# Table of bulk modulus, longitudinal speed of sound and Poisson's ratio, crystals of two elements

Below, 9 crystals of two elements with their bulk modulus, longitudinal speed of sound and Poisson's ratio, each value calculated at the MEAM level in LAMMPS.

```
crystal            bulk modulus (GPa)  longitudinal speed of sound (km/s)  Poisson's ratio
AlN (NiAs type)                240.33                              10.698            0.248
CoNi6 (C2/m)                   195.78                               5.994            0.295
Co2Cu (P-3m1)                  193.22                               5.705            0.338
Ni2Pd (CdI2 type)              187.19                               5.343            0.329
Fe7Co (Cmmm)                   181.48                               6.008            0.306
FePd (R-3m)                    169.35                               4.863            0.372
Mn3Fe5 (Im-3m)                 159.90                               5.845            0.290
CoCu2 (I4/mmm)                 159.17                               5.238            0.328
Cu6Pt (C2/m)                   153.51                               4.431            0.359
```

As a rule, longitudinal speed of sound and bulk modulus go up together here: a higher longitudinal speed of sound mostly comes with a higher bulk modulus. The tendency breaks for Fe7Co and Co2Cu. Although the longitudinal speed of sound of Fe7Co (6.008 km/s) is higher than that of Co2Cu (5.705 km/s), the bulk modulus of Fe7Co (181.48 GPa) is lower than that of Co2Cu (193.22 GPa). A further exception is Mn3Fe5 against Ni2Pd. Mn3Fe5 has 5.845 km/s for longitudinal speed of sound and Ni2Pd has 5.343 km/s, so Mn3Fe5 has the higher longitudinal speed of sound, while the bulk modulus of Mn3Fe5 (159.90 GPa) is lower than that of Ni2Pd (187.19 GPa). Bulk modulus ranges from 153.51 GPa for Cu6Pt to 240.33 GPa for AlN.